## Calculated density of states near the Fermi level and change in volume per atom for point defects in crystals that contain selenium

So what we're looking at is density of states near the Fermi level and change in volume per atom for 21 point defects in crystals that contain selenium, all calculated with PBE+D3(BJ) in the unnamed code.

| crystal | crystal structure | defect | DOS within 0.4 eV of the Fermi level (states/eV per atom) | change in volume (%) |
|---|---|---|---|---|
| NbMoSe2S2 | P-6m2 | 25% Bi | 0.52 | 4.08 |
| Sn2TeSeS2 | P3m1 | Br-doped, cell of 36 atoms | 0.27 | 2.06 |
| Pt2Se3S | P3m1 | Te-doped, cell of 24 atoms | 0.25 | 1.62 |
| PtSe2 | CdI2 type | Te-doped, cell of 27 atoms | 0.27 | 1.51 |
| PtSeS | C2/m | Br-doped, cell of 36 atoms | 0.24 | 1.31 |
| NbSn2Se2S4 | P3m1 | Bi-doped, cell of 36 atoms | 0.35 | 0.71 |
| Ge5Se3S7 | P3m1 | 3.57% Cl | 0.20 | 0.69 |
| Hf3WSe8 | Pmm2 | Br-doped, cell of 24 atoms | 0.50 | 0.60 |
| Nb2W2Se3S5 | P3m1 | 12.5% V | 0.44 | −0.08 |
| TaWSe3S | P3m1 | Nb-doped, cell of 24 atoms | 0.38 | −0.09 |
| Ga2GeSe | R3m | Zn-doped, cell of 64 atoms | 0.17 | −0.15 |
| Pt2TeSe2S | Pm | As-doped, cell of 24 atoms | 0.29 | −0.23 |
| NbWSe4 | P-6m2 | 2.78% Cl | 0.36 | −0.31 |
| TaSnSe2S2 | Pm | P-doped, cell of 24 atoms | 0.30 | −0.40 |
| Pt3Se4S2 | P-3m1 | Rh-doped, cell of 36 atoms | 0.20 | −0.66 |
| ZrSnSe2S2 | P2/m | As-doped, cell of 24 atoms | 0.23 | −0.75 |
| WMoTe2Se2 | Pm | 12.5% Sb | 0.32 | −0.85 |
| ReMoSe2S2 | Cm | N-doped, cell of 24 atoms | 0.35 | −1.03 |
| Ti2Se3S | P3m1 | As-doped, cell of 24 atoms | 0.35 | −1.08 |
| ScVSe2S2 | P3m1 | N-doped, cell of 24 atoms | 0.46 | −1.21 |
| TaWSe2S2 | P3m1 | 25% As | 0.39 | −1.57 |

For density of states near the Fermi level and change in volume per atom, there's no clear pattern across the table. For change in volume per atom, the two ends are NbMoSe2S2 with 25% Bi at 4.08 % and TaWSe2S2 with 25% As at −1.57 %.